## Crystals that contain sodium: volume per atom and electronic permittivity

Using the unnamed code with PBE, we calculated the volume per atom and electronic permittivity of 9 crystals that contain sodium. Here are the numbers.

```
crystal,structure,volume per atom (Å³),electronic relative permittivity
NaF,rock salt,12.99,1.9
Na7LiSe4,P-43m,25.75,4.0
K4Na2Al2AsP3,Cm,26.33,6.1
Na3SI,R3m,30.19,3.4
K4Na2Al2As3P,Cm,27.43,6.5
NaLiSe,half-Heusler,22.79,4.1
NaBiS2,R-3m,24.46,8.3
K2NaAlAsP,Ima2,26.91,6.3
Na3SbSeS3,R3m,24.81,5.0
```

The electronic permittivity and the volume per atom appear unrelated in this table, at least in any clear way. Of all the crystals listed, Na3SI has the largest volume per atom at 30.19 Å³, while NaF has the smallest at 12.99 Å³.